## Work function and density of states near the Fermi level of films with (010) faces that contain silicon

Below are calculated values of the work function and density of states near the Fermi level for 10 films with (010) faces that contain silicon, obtained with PBE in CP2K. Each structure was first relaxed with PBEsol, and these calculations started from the result.

| crystal | crystal structure | film | work function (eV) | DOS within 0.2 eV of the Fermi level (states/eV per atom) |
|---|---|---|---|---|
| Ti2AlSi3(010) | Amm2 | 5.4 Å | 4.373 | 0.95 |
| TiSi2(010) | Fddd | 4.1 Å | 4.519 | 0.75 |
| PtIrSi2(010) | P2_1/m | 7.1 Å | 4.941 | 0.45 |
| TaWSi4(010) | Cmmm | 4.0 Å | 4.541 | 1.07 |
| Ni2Si(010) | Pnma | 7.4 Å | 5.037 | 0.57 |
| ZrSi(010) | Pnma | 5.7 Å | 3.866 | 0.41 |
| TiIrSi2(010) | P2_1/m | 6.0 Å | 4.763 | 0.68 |
| CoNi2RuSi4(010) | – | 12 Å, Ru at the surface | 4.366 | 0.38 |
| Ni3Pt2Si5(010) | – | 8 Å, Pt at the surface | 5.003 | 0.22 |
| ZrHfSi2(010) | P2_1/c | 13.8 Å | 2.725 | 0.47 |

Of all the crystals listed, TaWSi4(010) has the highest density of states near the Fermi level (1.07 states/eV per atom) and Ni3Pt2Si5(010) the lowest (0.22 states/eV per atom). The work function does not follow the density of states near the Fermi level in any evident way here. Averaged over the 3 crystals that contain nickel, the density of states near the Fermi level is 0.39 states/eV per atom, whereas the remaining crystals average 0.68 states/eV per atom.